Films with (110) faces: ionisation energy, electron affinity and minimum direct gap

Scope: 9 films with (110) faces. Quantities: ionisation energy, electron affinity and minimum direct gap. All were calculated with SCAN in VASP. All geometries come from a prior relaxation with PBEsol.

```
crystal        crystal structure    film  ionisation energy (eV)  electron affinity (eV)  minimum direct gap (eV)
CsBr(110)              CsCl type  15.0 Å                    5.47                     0.7                    4.731
Y2ScInN4(110)               P4mm  11.9 Å                    3.63                     2.3                    1.343
ZnBeO2(110)                I-42d   9.0 Å                    6.63                     3.4                    3.370
SnSe(110)              rock salt   4.2 Å                    4.99                     3.6                    1.646
ZnSe(110)            zinc blende  10.0 Å                    5.92                     3.6                    2.290
MgWO4(110)              I4_1/amd   4.8 Å                    7.74                     3.8                    3.986
InSb(110)            zinc blende  13.9 Å                    4.60                     4.0                    0.585
HfTiO4(110)               I4_1md   9.4 Å                    8.00                     4.6                    3.348
SiGeO4(110)               I4_1md   8.6 Å                    8.93                     5.3                    3.597
```

The trend is positive. Crystals whose ionisation energy is higher usually show a larger minimum direct gap. Compare HfTiO4(110) and CsBr(110). Ionisation energy: 8.00 eV and 5.47 eV. Minimum direct gap: 3.348 eV and 4.731 eV. So HfTiO4(110) has the higher ionisation energy but the smaller minimum direct gap.